### Films with (100) faces: density of states near the Fermi level, work function and surface energy

For 18 films with (100) faces we calculated the density of states near the Fermi level, work function and surface energy with PBEsol, running VASP, and the results are summarised below.

```
crystal,crystal structure,film,DOS within 0.2 eV of the Fermi level (states/eV per atom),work function (eV),surface energy (J/m²)
Si4SnC(100),Imm2,7.1 Å,0.294,4.95,1.008
Rb2AgPdF6(100),I4/mmm,6.1 Å,0.380,5.45,0.365
VO2(100),rutile,4.6 Å,0.388,5.44,0.839
TaVO4(100),Cmmm,13.1 Å,0.416,4.41,0.987
AuSn2(100),Pbca,10.4 Å,0.428,4.30,0.632
MgCuS2(100),C2/m,13.3 Å,0.441,5.27,0.494
TaGa3(100),I4/mmm,7.6 Å,0.479,4.53,1.696
Al4Ni3Pt(100),Cmmm,8.7 Å,0.501,4.27,2.358
RbMnSb(100),P4/nmm,6.9 Å,0.581,2.18,0.312
PtGe(100),Pnma,5.7 Å,0.586,5.04,1.508
HfNiSiGe(100),Pmn2_1,5.8 Å,0.590,4.30,1.470
Al3Ni2Pt(100),Cmmm,4.1 Å,0.600,4.87,1.697
Al2CoNi(100),P2_1,9.1 Å,0.601,4.62,2.039
HfSi2(100),Cmcm,5.5 Å,0.705,4.59,2.240
NbAl2Ni(100),I-4m2,7.5 Å,0.896,4.06,2.013
HfTiAg(100),I4mm,7.7 Å,1.119,3.59,2.081
CoPd(100),Pmmn,4.0 Å,1.258,4.66,2.177
PtRu(100),Pmn2_1,6.8 Å,1.477,5.01,2.880
```

In most cases a crystal with a higher density of states near the Fermi level also has a higher surface energy. Compare RbMnSb(100) and Si4SnC(100): 0.581 states/eV per atom against 0.294 states/eV per atom for the density of states near the Fermi level, but 0.312 J/m² against 1.008 J/m² for the surface energy, so the surface energy of RbMnSb(100) is lower despite its higher density of states near the Fermi level. The tendency also fails for NbAl2Ni(100) and Al4Ni3Pt(100), where NbAl2Ni(100) has the higher density of states near the Fermi level, at 0.896 states/eV per atom against 0.501 states/eV per atom, while its surface energy of 2.013 J/m² is lower than the 2.358 J/m² of Al4Ni3Pt(100). The highest density of states near the Fermi level belongs to PtRu(100) (1.477 states/eV per atom), the lowest density of states near the Fermi level to Si4SnC(100) (0.294 states/eV per atom).